# Band gaps of crystals of three elements

The following band gaps values were obtained from PySCF calculations with PBE. The set comprised 10 crystals of three elements. The crystal structures had been relaxed with PBEsol beforehand. The mean atomic mass was not a result of the calculations. It followed from the chemical formula.

```
crystal   structure  mean atomic mass (u)  band gap (eV)
TaNbBi2          Pc                   173            0.0
AuSn2Sb2       Aea2                   136            0.0
TaFe2W      Heusler                   119            0.0
Sn2SeS       P2_1/m                    87            0.5
Ti2AlPt      P4/mmm                    79            0.0
ZrHfC2       P4/mmm                    73            0.0
Al3SbAs2     Cmc2_1                    59            1.5
AlIn3N4        P3m1                    53            0.3
YClO         P4/nmm                    47            5.3
AlBN2        Pmc2_1                    16            4.1
```

In most cases, the crystals with the higher mean atomic mass showed the smaller band gap. Sn2SeS and ZrHfC2 went against this trend. Sn2SeS had the higher mean atomic mass of the two (87 u against 73 u), yet its band gap was larger: 0.5 eV against 0.0 eV.

Band gaps calculated with PBE were usually smaller than measured ones.